## Computed density of states near the Fermi level and work function of selected films that contain zirconium

This table holds calculated density of states near the Fermi level and work function for 10 films that contain zirconium. The calculations were done in CP2K at the LDA level. Structural relaxation was done beforehand, with r2SCAN.

| crystal | crystal structure | film | DOS within 0.2 eV of the Fermi level (states/eV per atom) | work function (eV) |
|---|---|---|---|---|
| ZrFe6Ge4(0001) | R-3m | 13.1 Å | 0.87 | 4.91 |
| ZrC(001) | rock salt | 11.7 Å | 0.18 | 4.54 |
| ZrAg(110) | P4/nmm | 9.7 Å | 0.81 | 4.43 |
| ZrB2(11-20) | P6/mmm | 6.3 Å | 0.41 | 4.27 |
| Zr2Cu(001) | I4/mmm | 16.6 Å | 1.30 | 4.26 |
| ZrAl3(100) | I4/mmm | 4.0 Å | 0.64 | 4.09 |
| ZrS(10-10) | NiAs type | 11.6 Å | 0.53 | 4.09 |
| Zr6ZnSb2(10-10) | P-62m | 19.8 Å | 0.86 | 4.00 |
| ZrNi(010) | Cmcm | 4.9 Å | 1.07 | 3.73 |
| ZrO(10-11) | P-62m | 10.4 Å | 0.29 | 3.51 |

- The work function ranges from 3.51 eV for ZrO(10-11) to 4.91 eV for ZrFe6Ge4(0001).
- We see no clear connection between the work function and the density of states near the Fermi level of these crystals.
- ZrB2(11-20) and Zr2Cu(001) have nearly the same work function (4.27 eV and 4.26 eV) but clearly different density of states near the Fermi level (0.41 states/eV per atom and 1.30 states/eV per atom).